A comparison of Poisson's ratio, transverse speed of sound, elastic constant C12 and Young's modulus across crystals that contain magnesium

For this report I calculated the Poisson's ratio, transverse speed of sound, elastic constant C12 and Young's modulus of 16 crystals that contain magnesium, using PBE in VASP, and the results are gathered in the table below.

| crystal | structure | Poisson's ratio | transverse speed of sound (km/s) | C12 (GPa) | Young's modulus (GPa) |
|---|---|---|---|---|---|
| LiMgAl | half-Heusler | 0.4174 | 1.9 | 26 | 15.6 |
| Mg2AsI | R3m | 0.2938 | 1.6 | 27 | 20.3 |
| MgCd2Te3 | P6_3mc | 0.3387 | 1.6 | 28 | 33.6 |
| Mg4TeSe3 | R3m | 0.3383 | 2.1 | 31 | 40.5 |
| Mg2TeS | R3m | 0.3341 | 2.3 | 30 | 41.5 |
| Mg3Sb2 | P-3m1 | 0.3264 | 2.0 | 37 | 43.9 |
| MgHgS2 | R3m | 0.3520 | 1.9 | 42 | 46.8 |
| Mg3ZnSe4 | P-43m | 0.3315 | 2.2 | 41 | 48.5 |
| BaMg2Sb2 | P-3m1 | 0.2271 | 2.4 | 21 | 59.4 |
| Mg7Ta | Fm-3m | 0.2625 | 2.9 | 43 | 74.9 |
| MgPbSeS | R3m | 0.2759 | 2.2 | 37 | 76.2 |
| BaNa2MgN2O8 | P-3 | 0.2606 | 3.3 | 67 | 98.4 |
| MgW2 | cubic Laves | 0.3292 | 2.3 | 135 | 169.7 |
| MgSc4ZnO8 | F-43m | 0.2824 | 4.4 | 108 | 190.5 |
| Mg4SiSnO8 | F-43m | 0.2782 | 4.3 | 111 | 199.3 |
| MgGeO3 | R-3 | 0.2616 | 4.4 | 128 | 237.7 |

MgW2 comes out with the highest elastic constant C12 in the table, 135 GPa, whilst BaMg2Sb2 has the lowest elastic constant C12, 21 GPa. Broadly speaking, the Young's modulus and the elastic constant C12 rise together, though there are some exceptions. One exception concerns BaMg2Sb2 and Mg4TeSe3. The Young's modulus is higher for BaMg2Sb2 (59.4 GPa) than for Mg4TeSe3 (40.5 GPa), while the elastic constant C12 of BaMg2Sb2, at 21 GPa, is lower than that of Mg4TeSe3, at 31 GPa. Another case that does not fit is MgPbSeS against MgHgS2. Although MgPbSeS has the higher Young's modulus, at 76.2 GPa rather than 46.8 GPa, its elastic constant C12 of 37 GPa is lower than the 42 GPa calculated for MgHgS2. For the 4 crystals that contain oxygen, the average elastic constant C12 comes to 104 GPa, against 42 GPa for the remaining crystals.

These results do not show whether all of the crystals can be made in practice, and some of them have only been proposed on paper.